Here we look at 16 crystals of two elements. Their density, volume per atom and formation energy, given in the table, come from calculations with PET-OMat-S carried out in UPET. The mean atomic mass in the table is not a result of the calculations but follows directly from the formula.

<table>
<tr><th>crystal</th><th>mean atomic mass (u)</th><th>density (g/cm³)</th><th>volume per atom (Å³)</th><th>formation energy (eV/atom)</th></tr>
<tr><td>FeCo2 (P-3m1)</td><td>57.90</td><td>8.6</td><td>11.2</td><td>0.042</td></tr>
<tr><td>Co5Ru (P2/m)</td><td>65.96</td><td>9.6</td><td>11.4</td><td>0.109</td></tr>
<tr><td>CuRh (Cm)</td><td>83.23</td><td>10.5</td><td>13.2</td><td>0.077</td></tr>
<tr><td>WSi2 (P6_422)</td><td>80.00</td><td>9.8</td><td>13.6</td><td>-0.263</td></tr>
<tr><td>TiZn2 (P6_3/mmc)</td><td>59.54</td><td>6.5</td><td>15.2</td><td>-0.202</td></tr>
<tr><td>Ta2Co (I4/mcm)</td><td>140.28</td><td>15.0</td><td>15.5</td><td>-0.243</td></tr>
<tr><td>GaMo3 (Cmmm)</td><td>89.39</td><td>9.5</td><td>15.7</td><td>0.010</td></tr>
<tr><td>TaPd3 (Cu3Au type)</td><td>125.05</td><td>13.2</td><td>15.7</td><td>-0.326</td></tr>
<tr><td>AlAg (CsCl type)</td><td>67.43</td><td>6.7</td><td>16.7</td><td>0.026</td></tr>
<tr><td>GdN (zinc blende)</td><td>85.63</td><td>7.5</td><td>19.1</td><td>-1.467</td></tr>
<tr><td>HgP2 (P4_32_12)</td><td>87.51</td><td>6.1</td><td>23.8</td><td>0.054</td></tr>
<tr><td>Mg3Pb (P6_3/mmc)</td><td>70.03</td><td>4.8</td><td>24.1</td><td>-0.039</td></tr>
<tr><td>GeSb (rock salt)</td><td>97.19</td><td>6.5</td><td>24.8</td><td>0.147</td></tr>
<tr><td>TlSe (CsCl type)</td><td>141.68</td><td>8.8</td><td>26.7</td><td>-0.084</td></tr>
<tr><td>AlTl3 (P-6m2)</td><td>160.03</td><td>9.4</td><td>28.3</td><td>0.145</td></tr>
<tr><td>La3Pb7 (Cmmm)</td><td>186.71</td><td>9.9</td><td>31.2</td><td>-0.501</td></tr>
</table>

The volume per atom is largest for La3Pb7, at 31.2 Å³, and smallest for FeCo2, at 11.2 Å³. Broadly speaking, the crystals with a higher mean atomic mass are also those with a larger volume per atom, though the link is a tendency rather than a rule. Ta2Co and Mg3Pb go against this tendency. Ta2Co has the higher mean atomic mass (140.28 u against 70.03 u), yet its volume per atom is smaller: 15.5 Å³ against 24.1 Å³. Likewise, CuRh has a higher mean atomic mass than AlAg (83.23 u versus 67.43 u), but its volume per atom is smaller, with 13.2 Å³ for CuRh compared with 16.7 Å³ for AlAg. Although the mean atomic mass of Ta2Co (140.28 u) is close to that of TlSe (141.68 u), the two crystals differ clearly in volume per atom, with 15.5 Å³ and 26.7 Å³. The 3 crystals that contain cobalt have a mean volume per atom of 12.7 Å³, while the others average 20.6 Å³.